The following table collects calculated minimum direct gaps for 9 crystals that contain selenium. We obtain them with HSE06 in VASP 6.6.1. PBEsol provides the relaxed crystal structures that these calculations start from. We take the mean atomic mass from the chemical formula. No calculation is needed for it.

| crystal | mean atomic mass (u) | minimum direct gap (eV) |
|---|---|---|
| Na2Se (antifluorite) | 42 | 3.019 |
| Zn5SeS4 (I-4m2) | 53 | 3.162 |
| Mg4HgSe2S3 (R3m) | 55 | 1.808 |
| Be3CdTe3Se (Pmm2) | 75 | 2.896 |
| ZnHg3Se4 (P3m1) | 123 | 0.302 |
| MgPb3Te2Se2 (P3m1) | 132 | 1.465 |
| MgPb4Te3Se2 (I-4m2) | 139 | 1.149 |
| Pb3TeSe2 (P2_1/m) | 151 | 0.863 |
| Tl3BiSe3 (R3m) | 151 | 1.143 |

The smallest minimum direct gap belongs to ZnHg3Se4 (0.302 eV), the largest minimum direct gap to Zn5SeS4 (3.162 eV). In most cases, a crystal with a higher mean atomic mass shows a smaller minimum direct gap. MgPb4Te3Se2 runs against this tendency: its mean atomic mass is higher than that of ZnHg3Se4 (139 u against 123 u), yet its minimum direct gap is larger (1.149 eV against 0.302 eV). Splitting the table, we find a mean minimum direct gap of 1.159 eV for the 3 crystals that contain lead and of 2.055 eV for all others.